VASP calculations with PBEsol provided the density of states near the Fermi level and surface energy of the 17 films with (010) faces that contain copper in the table.

| crystal | crystal structure | film | DOS within 0.2 eV of the Fermi level (states/eV per atom) | surface energy (J/m²) |
|---|---|---|---|---|
| NiCu2Pt(010) | Cm | 7.9 Å | 0.954 | 2.16 |
| TiAl3CuPt(010) | Amm2 | 5.5 Å | 0.621 | 1.96 |
| CuAuSb(010) | Pmm2 | 14.7 Å | 0.338 | 0.75 |
| Hf2NiCu(010) | Amm2 | 8.1 Å | 0.984 | 2.07 |
| Co2CuAg(010) | Cm | 3.9 Å | 1.065 | 1.89 |
| CuSe2(010) | Pnnm | 12.2 Å | 0.507 | 0.28 |
| CuAuSn8(010) | C222 | 5.8 Å | 0.445 | 0.40 |
| CoCu3Ag(010) | Imm2 | 3.6 Å | 0.987 | 1.73 |
| CuWO4(010) | P2/c | 5.5 Å | 0.247 | 0.33 |
| Ca2Cu(010) | Pnma | 4.1 Å | 0.775 | 0.69 |
| CoCuSiGe(010) | Pmc2_1 | 11.5 Å | 0.541 | 1.72 |
| Al2Cu(010) | Cmcm | 5.8 Å | 0.471 | 1.29 |
| SrFeCuO3(010) | Amm2 | 7.9 Å | 0.392 | 0.72 |
| Hf2Al3Cu(010) | Cm | 4.3 Å | 0.847 | 1.78 |
| CoCu5Pt(010) | Cm | 3.9 Å | 0.765 | 2.02 |
| CuAuSn2(010) | Imm2 | 5.2 Å | 0.621 | 1.13 |
| NiCu2Sn(010) | P2_1/m | 6.4 Å | 0.523 | 1.25 |

The surface energy ranges from 0.28 J/m² for CuSe2(010) to 2.16 J/m² for NiCu2Pt(010). In general, the surface energy is higher where the density of states near the Fermi level is higher. Ca2Cu(010) departs from this tendency: its density of states near the Fermi level is higher than that of Al2Cu(010) (0.775 states/eV per atom against 0.471 states/eV per atom), yet its surface energy is lower (0.69 J/m² against 1.29 J/m²). The 3 crystals in the table that contain platinum differ in mean surface energy from the others: 2.05 J/m² compared with 1.15 J/m². Ca2Cu(010) and CoCu5Pt(010) differ little in density of states near the Fermi level, 0.775 states/eV per atom compared with 0.765 states/eV per atom, but considerably in surface energy, 0.69 J/m² compared with 2.02 J/m².